**Calculated density of states near the Fermi level and work function of films that contain aluminium**

This table presents the density of states near the Fermi level and work function of 18 films that contain aluminium. The values were computed with LDA using SIESTA 5.4.2. The underlying structures are those obtained from an earlier relaxation with PBEsol.

```
crystal                crystal structure                     film  DOS within 0.2 eV of the Fermi level (states/eV per atom)  work function (eV)
BaSrAlGa3(11-20)                    P3m1                    8.8 Å                                                       0.79                2.92
NbAl12(001)                         Im-3                   11.4 Å                                                       0.43                4.06
Al3Ag(11-20)                       P-6m2                   10.1 Å                                                       0.44                4.11
AlCo(11-20)                      WC type                    8.1 Å                                                       0.88                4.16
VAl3(100)                         I4/mmm                    3.7 Å                                                       0.85                4.22
AlNiRuSi3(101)                         –  13 Å, Al at the surface                                                       0.43                4.25
TaNbAl6(010)                        C2/m                    9.6 Å                                                       0.45                4.29
Al4NiHg(11-20)                      R-3m                    6.2 Å                                                       0.46                4.39
TiAlCo2(110)                      P4/mmm                    4.1 Å                                                       0.86                4.41
Al13Co6Ni3Ag2Ir6(110)                  –   8 Å, Ag at the surface                                                       0.62                4.45
Al2CuAg(110)                        Pmmm                   10.2 Å                                                       0.36                4.48
TiAl2CoNi2(010)                     Amm2                    8.3 Å                                                       0.57                4.52
TaMn2Al(110)                     Heusler                    8.4 Å                                                       1.00                4.62
MnAlNi2(110)                     Heusler                    8.1 Å                                                       0.65                4.73
Al2CoAg(110)                      P4/mmm                    8.1 Å                                                       0.50                4.74
Al2NiPt(100)                      Pmn2_1                    6.2 Å                                                       0.40                4.75
AlFe(110)                      CsCl type                    6.2 Å                                                       1.26                4.81
AlNiCu(110)                         I4mm                    6.2 Å                                                       0.42                4.87
```

Knowing the density of states near the Fermi level of a crystal in the table gives little indication of its work function. At the upper end of the range of work functions stands AlNiCu(110) with 4.87 eV, and at the lower end BaSrAlGa3(11-20) with 2.92 eV.